The maximum zone-centre phonon frequency without LO shift and band gap of crystals that contain cadmium

We have now completed HSE06 calculations in the unnamed plane-wave code for 9 crystals that contain cadmium, and the table below gives the resulting maximum zone-centre phonon frequency without LO shift and band gap for each of them.

| crystal | max. phonon at Γ, no LO shift (cm⁻¹) | band gap (eV) |
|---|---|---|
| La2CdCu (P4/mmm) | 110 | 0.00 |
| CdTe (wurtzite) | 141 | 1.54 |
| CdSnS2 (P4/mmm) | 181 | 0.00 |
| CdO (rock salt) | 249 | 0.90 |
| Mg3CdTe4 (P-43m) | 269 | 2.70 |
| AlCd2AgSe4 (I-42m) | 349 | 1.81 |
| CdP2 (Pna2_1) | 477 | 2.11 |
| CdAgAuSiS4 (I-4) | 504 | 1.65 |
| LiCdAgSiS4 (I-4) | 525 | 2.84 |

On the whole, crystals with a higher maximum zone-centre phonon frequency without LO shift also tend to have a larger band gap, although the trend is not without exceptions. Against this trend, CdAgAuSiS4 combines a higher maximum zone-centre phonon frequency without LO shift than Mg3CdTe4 (504 cm⁻¹ versus 269 cm⁻¹) with a band gap that is smaller (1.65 eV versus 2.70 eV). Taking the mean maximum zone-centre phonon frequency without LO shift separately, we obtain 459 cm⁻¹ for the 3 crystals that contain silver and 238 cm⁻¹ for all others. Of all the entries, LiCdAgSiS4 shows the highest maximum zone-centre phonon frequency without LO shift, namely 525 cm⁻¹, and La2CdCu the lowest, namely 110 cm⁻¹.